## Crystals that contain aluminium and their calculated volume per atom and band gap

We computed the volume per atom and band gap of 8 crystals that contain aluminium with r2SCAN+D3(BJ) in VASP. The values are listed below. The column with the mean atomic mass contains no calculated values. These follow from the formula of each crystal.

| crystal | structure | mean atomic mass (u) | volume per atom (Å³) | band gap (eV) |
|---|---|---|---|---|
| AlIn4As3N2 | R3m | 74 | 21.5 | 0.0 |
| Al2AsN | P3m1 | 36 | 14.4 | 0.0 |
| LiAlAg2 | Heusler | 62 | 15.0 | 0.0 |
| Al4Sb2AsP | P-42m | 57 | 25.0 | 1.0 |
| GaAlAs2 | R3m | 62 | 22.5 | 1.4 |
| Al4C3 | R-3m | 21 | 11.3 | 1.7 |
| LaAlO3 | cubic perovskite | 43 | 10.7 | 4.0 |
| AlB2N3 | Cmc2_1 | 15 | 7.1 | 5.5 |

For the 4 crystals that contain arsenic, the mean band gap comes to 0.6 eV. The other crystals give a mean of 2.8 eV. In most cases, a larger band gap goes together with a lower mean atomic mass. A comparison of GaAlAs2 with Al2AsN runs against this tendency: GaAlAs2 has a larger band gap (1.4 eV against 0.0 eV), and yet its mean atomic mass, 62 u, is higher than the 36 u of Al2AsN.